### Worked example: elastic constant C33 and transverse speed of sound of crystals of space group P-3m1

The following table contains calculated values of elastic constant C33 and transverse speed of sound for 14 crystals of space group P-3m1. The calculations were carried out in MACE with MACE-MPA-0.

| crystal | C33 (GPa) | transverse speed of sound (km/s) |
|---|---|---|
| CdPb2S3 | 83.90 | 1.7 |
| NiSn2 | 111.35 | 1.1 |
| Zn2PbS3 | 131.37 | 2.0 |
| In3Rh2 | 187.03 | 2.2 |
| InAu2BiO4 | 199.09 | 1.6 |
| NaLiNi4O6 | 208.08 | 3.4 |
| YGa2InO6 | 235.41 | 3.4 |
| YScAl2O6 | 263.66 | 4.5 |
| ScAl3O6 | 300.80 | 5.2 |
| ScIn2N3 | 319.31 | 3.7 |
| Hf2NbO6 | 324.83 | 3.3 |
| GaInCu2O4 | 336.90 | 2.7 |
| Hf3C2N | 489.19 | 3.8 |
| TiNbC2 | 491.26 | 4.4 |

The transverse speed of sound ranges from 1.1 km/s for NiSn2 to 5.2 km/s for ScAl3O6. A higher elastic constant C33 mostly goes with a higher transverse speed of sound in this table, but not in every case. Not all crystals follow the trend, as GaInCu2O4 and YScAl2O6 show. The elastic constant C33 is higher for GaInCu2O4 (336.90 GPa versus 263.66 GPa), but the transverse speed of sound of GaInCu2O4, 2.7 km/s, is lower than that of YScAl2O6, 4.5 km/s. When the mean transverse speed of sound is taken separately, 4.5 km/s is obtained for the 3 crystals that contain scandium and 2.7 km/s for the others.